### Ionisation energy and minimum direct gap for a set of films with (010) faces

The ionisation energy and minimum direct gap of 9 films with (010) faces were computed with HSE06 in VASP 6.6.1. The table collects the results.

```
crystal         crystal structure    film  ionisation energy (eV)  minimum direct gap (eV)
Sr2ZnBiP(010)              P2_1/m   8.9 Å                    4.30                     1.33
Mg6Se5S(010)                 C2/m   5.7 Å                    5.10                     1.08
Cu2SiSeS2(010)               Imm2   5.5 Å                    5.46                     1.71
SrS3(010)                    Aea2  16.1 Å                    5.58                     2.32
ZnInAgTe3(010)                 Cm   4.5 Å                    5.67                     2.32
ZnGaAgSe3(010)                 Cm  10.0 Å                    6.21                     2.34
SrN6(010)                    Fddd  11.5 Å                    6.40                     4.96
SrW2O6(010)                  C2/m  17.6 Å                    6.79                     2.71
Ga2O3(010)                   Pbcn  10.0 Å                    7.74                     2.71
```

The largest minimum direct gap in the table is that of SrN6(010), 4.96 eV. The smallest is that of Mg6Se5S(010), 1.08 eV. Where the minimum direct gap is larger, the ionisation energy is usually higher too. Compare SrN6(010) and Ga2O3(010). The minimum direct gap is 4.96 eV for SrN6(010) and 2.71 eV for Ga2O3(010). The ionisation energy of SrN6(010), 6.40 eV, is nevertheless lower than that of Ga2O3(010), 7.74 eV. Crystals that contain sulfur (3 of them) have a mean minimum direct gap of 1.70 eV, compared with 2.73 eV for the others.